Below you'll find the density and band gap of 13 crystals that contain cadmium. Everything was calculated in VASP 6.6.1 at the BEEF-vdW level.

| crystal | density (g/cm³) | band gap (eV) |
|---|---|---|
| ZnCd5Te6 (P3m1) | 5.342 | 0.51 |
| Zr5CdPb3 (P6_3/mcm) | 9.433 | 0.00 |
| CdHgO2 (Pmmn) | 9.748 | 0.00 |
| CdCu2SnTe4 (I-42m) | 5.622 | 0.00 |
| ZnCdC2N4 (R-3m) | 4.258 | 2.25 |
| CdGeP2 (I-42d) | 4.377 | 0.62 |
| Zr10ZnCdPb6 (P-31m) | 9.395 | 0.00 |
| MgCdGe2P4 (I-4) | 3.662 | 1.21 |
| CdCN2 (R-3m) | 4.524 | 2.34 |
| CdCu2SnSe4 (I-42m) | 5.355 | 0.00 |
| CdPbP2 (I-42d) | 5.572 | 0.00 |
| ZnCdC2N4 (P-3m1) | 4.258 | 2.24 |
| CdCu2SiTe4 (Aem2) | 5.393 | 0.00 |

Of all the crystals listed, CdHgO2 comes out with the highest density, 9.748 g/cm³, while MgCdGe2P4 has the lowest, 3.662 g/cm³. Density and band gap mostly pull in opposite directions in this table. It doesn't hold for CdCN2 compared with MgCdGe2P4. Its density is higher (4.524 g/cm³ against 3.662 g/cm³), yet its band gap, at 2.34 eV, is larger than that of MgCdGe2P4, at 1.21 eV.

The calculations say nothing about whether each of these crystals can be made, and some of them exist only on paper.